## Maximum zone-centre phonon frequency without LO shift, band gap and effective hole mass across a set of crystals that contain aluminium

We calculated the maximum zone-centre phonon frequency without LO shift, band gap and effective hole mass of 10 crystals that contain aluminium with LDA, running the calculations in VASP. The table gathers the results. One column needs no calculation at all: the mean atomic mass comes straight from the formula.

```
crystal     structure  max. phonon at Γ, no LO shift (cm⁻¹)  band gap (eV)  hole mass (mₑ)  mean atomic mass (u)
LaLuAl2O6         R32                                781.61            4.9             0.9                    46
LaYAl2O6          R32                                777.07            4.5             1.0                    38
LuAlO3            R32                                710.51            4.2             1.6                    50
Lu2AlGaO6        C2/m                                791.72            3.8             2.1                    54
Al3As2P         I-4m2                                428.09            1.3             0.3                    44
Al6As5P          P3m1                                441.13            1.3             0.3                    47
Al2GaAs3        I-4m2                                389.49            1.3             0.2                    58
GaAlAs2         P-4m2                                373.55            1.0             0.2                    62
Al2TeSe           R3m                                441.57            0.8             0.3                    65
AlIn4As2P3        R3m                                376.72            0.4             0.1                    73
```

For maximum zone-centre phonon frequency without LO shift, the table runs from 373.55 cm⁻¹ for GaAlAs2 up to 791.72 cm⁻¹ for Lu2AlGaO6. A crystal with a larger effective hole mass will, more often than not, also have a higher maximum zone-centre phonon frequency without LO shift. Not every pair follows this rule. LuAlO3 has a larger effective hole mass than LaLuAl2O6 (1.6 mₑ against 0.9 mₑ), yet its maximum zone-centre phonon frequency without LO shift is lower: 710.51 cm⁻¹ against 781.61 cm⁻¹. Group the crystals by whether they contain oxygen. The 4 that do have a mean maximum zone-centre phonon frequency without LO shift of 765.23 cm⁻¹, the others one of 408.43 cm⁻¹.